Band gap and mean nearest-neighbour distance of crystals of space group Cm

Table entries give the band gap and mean nearest-neighbour distance for 11 crystals of space group Cm. These values come from r2SCAN calculations carried out in the unnamed plane-wave code. Unlike the other columns, the mean atomic mass comes from the formula alone.

| crystal | band gap (eV) | mean atomic mass (u) | mean nearest-neighbour distance (Å) |
|---|---|---|---|
| Ca3NbVO8 | 3.95 | 30.2 | 1.890 |
| YAlGa4N6 | 2.60 | 39.9 | 1.939 |
| GaInSbP | 0.00 | 84.3 | 2.504 |
| Zn4Cd2Se3S3 | 1.59 | 68.3 | 2.406 |
| TiN | 0.00 | 30.9 | 2.033 |
| Cd3SeS2 | 1.33 | 80.1 | 2.562 |
| MgZn5S6 | 2.89 | 45.3 | 2.340 |
| Nb8As3P5 | 0.00 | 70.2 | 2.554 |
| ZrHfV4 | 0.00 | 78.9 | 2.585 |
| Ge2SnPbAs2P2 | 0.00 | 85.4 | 2.554 |
| NbV3O8 | 0.00 | 31.1 | 1.845 |

The table shows a tendency for the mean nearest-neighbour distance to grow as the mean atomic mass grows. The tendency does not hold for Ge2SnPbAs2P2 and ZrHfV4. Of the two, Ge2SnPbAs2P2 has the higher mean atomic mass, at 85.4 u compared with 78.9 u. Its mean nearest-neighbour distance, however, is smaller: 2.554 Å compared with 2.585 Å.